# Maximum atomic spin moment and degree of spin polarisation near the Fermi level of crystals that contain platinum

The maximum atomic spin moment and degree of spin polarisation near the Fermi level of 9 crystals that contain platinum are collected here. Each value is the result of a calculation with revPBE in SIESTA 5.4.2. The structures were relaxed with a different method, PBEsol, before these calculations.

| crystal | structure | max. spin moment of an atom (μB) | degree of spin polarisation (%) |
|---|---|---|---|
| Ni2PdPt | Pmmm | 0.77 | 66.37 |
| NiPt | R-3m | 0.80 | 68.46 |
| Co3Ni3Pt | R3m | 1.71 | 73.85 |
| Co3Ni3Pt2 | Pm | 1.82 | 70.68 |
| Fe2Co2NiPt | Amm2 | 2.82 | 59.25 |
| Fe3Pt | P4/mmm | 2.86 | 67.40 |
| FeNi6Pt | P4/mmm | 2.91 | 65.87 |
| MnFeNiPt | Pmmm | 2.97 | 7.34 |
| MnCoPt2B2 | Cm | 3.07 | 28.50 |

Where the degree of spin polarisation near the Fermi level is higher, the maximum atomic spin moment is mostly smaller. Compare Co3Ni3Pt2 with Ni2PdPt. With 70.68 % against 66.37 %, Co3Ni3Pt2 has the higher degree of spin polarisation near the Fermi level. Its maximum atomic spin moment, however, is larger, at 1.82 μB against 0.77 μB.

At one end of the degree of spin polarisation near the Fermi level column stands Co3Ni3Pt with 73.85 %. At the other end stands MnFeNiPt with 7.34 %. With 66.37 % and 67.40 %, Ni2PdPt and Fe3Pt have almost equal degrees of spin polarisation near the Fermi level. Their maximum atomic spin moments, 0.77 μB and 2.86 μB, are clearly apart.